For 9 point defects in crystals that contain oxygen we have calculated the defect formation energy, outward shift of the neighbours and maximum shift of a host atom with MACE-MPA-0+D3(BJ), using MACE, and the results are collected in the following table.

```json
[
  {"crystal": "MgZn4O5", "crystal structure": "R-3m", "defect": "O vacancy (site 1 of 3), cell of 39 atoms", "defect formation energy (eV)": 5.861, "mean outward shift of neighbours (Å)": -0.043, "max. shift of a host atom (Å)": 0.13},
  {"crystal": "Sb2Te2O", "crystal structure": "C2/m", "defect": "Sb-on-Te antisite (site 2 of 2), cell of 30 atoms", "defect formation energy (eV)": 0.788, "mean outward shift of neighbours (Å)": -0.085, "max. shift of a host atom (Å)": 0.13},
  {"crystal": "ZrTi2Pb3O9", "crystal structure": "P4mm", "defect": "Pb vacancy (site 3 of 3), cell of 29 atoms", "defect formation energy (eV)": 4.290, "mean outward shift of neighbours (Å)": 0.046, "max. shift of a host atom (Å)": 0.13},
  {"crystal": "RbKSn2O3", "crystal structure": "R-3m", "defect": "O vacancy, cell of 27 atoms", "defect formation energy (eV)": 4.077, "mean outward shift of neighbours (Å)": -0.170, "max. shift of a host atom (Å)": 0.17},
  {"crystal": "GeO2", "crystal structure": "P4_2/mnm", "defect": "O vacancy, cell of 23 atoms", "defect formation energy (eV)": 4.813, "mean outward shift of neighbours (Å)": 0.032, "max. shift of a host atom (Å)": 0.17},
  {"crystal": "HfGeO4", "crystal structure": "I4_1/a", "defect": "Ge-on-Hf antisite, cell of 24 atoms", "defect formation energy (eV)": 8.099, "mean outward shift of neighbours (Å)": -0.042, "max. shift of a host atom (Å)": 0.18},
  {"crystal": "HfGeSn2O8", "crystal structure": "Pm", "defect": "O vacancy (site 2 of 8), cell of 23 atoms", "defect formation energy (eV)": 4.287, "mean outward shift of neighbours (Å)": 0.063, "max. shift of a host atom (Å)": 0.23},
  {"crystal": "TaNbO5", "crystal structure": "Immm", "defect": "O vacancy (next to 2 Nb), cell of 27 atoms", "defect formation energy (eV)": 5.020, "mean outward shift of neighbours (Å)": 0.237, "max. shift of a host atom (Å)": 0.24},
  {"crystal": "Ga4GeO8", "crystal structure": "C2/m", "defect": "Ga vacancy (6-fold site), cell of 25 atoms", "defect formation energy (eV)": 9.963, "mean outward shift of neighbours (Å)": 0.146, "max. shift of a host atom (Å)": 0.33}
]
```

Crystals with a larger maximum shift of a host atom tend to have a larger outward shift of the neighbours as well, though the rule is not without exceptions. One departure from the rule is found in the O vacancy in RbKSn2O3, whose maximum shift of a host atom of 0.17 Å is larger than the 0.13 Å of the Pb vacancy in ZrTi2Pb3O9, while its outward shift of the neighbours of −0.170 Å is smaller than the 0.046 Å of the Pb vacancy in ZrTi2Pb3O9. The largest outward shift of the neighbours in the table belongs to the O vacancy in TaNbO5 (0.237 Å), the smallest to the O vacancy in RbKSn2O3 (−0.170 Å). All defects considered here are neutral. Their energies refer to exchange of atoms with the pure elements.